This table holds calculated elastic constant C11, shear modulus and elastic constant C33 for 21 crystals of space group P3m1 that contain tin. The method was PET-OMat-S, and the program was UPET.

| crystal | C11 (GPa) | shear modulus (GPa) | C33 (GPa) |
|---|---|---|---|
| CoNiSn | 237 | 30.18 | 288.6 |
| NiSnN2 | 233 | 34.71 | 212.6 |
| Ta2CoCuSn2 | 220 | 51.10 | 140.8 |
| Ni4Cu5Sn3 | 213 | 26.80 | 235.2 |
| Fe6Si3SnPb2 | 187 | 53.76 | 210.9 |
| Si3Sn | 123 | 41.11 | 148.8 |
| ZrGeSnC | 121 | 33.27 | 197.9 |
| Si2Sn | 117 | 39.40 | 132.1 |
| CoCu2AuSn4 | 111 | 28.04 | 132.5 |
| NiAuPdSn | 108 | 16.48 | 187.1 |
| NiAgPdSn | 88 | 14.74 | 138.1 |
| Ag2PdSn | 84 | 15.08 | 128.7 |
| CdSnSbN | 81 | 15.50 | 89.8 |
| Ge5Sn2C | 79 | 25.52 | 124.6 |
| SnPbSbN | 79 | 8.01 | 60.0 |
| Si5Ge2Sn5 | 76 | 21.12 | 84.9 |
| Mg4SiSn3As8 | 67 | 15.40 | 72.8 |
| Ge2SnTe2Se | 67 | 17.23 | 30.6 |
| SiGeSn2Pb2 | 59 | 17.08 | 69.1 |
| CdSnSb2 | 57 | 12.41 | 59.9 |
| Si2SnPb5 | 44 | 10.07 | 53.0 |

Broadly, elastic constant C11 rises with elastic constant C33. An exception is ZrGeSnC. Its elastic constant C33, 197.9 GPa, is higher than that of Ta2CoCuSn2, 140.8 GPa, but its elastic constant C11, 121 GPa, is lower than the 220 GPa of Ta2CoCuSn2.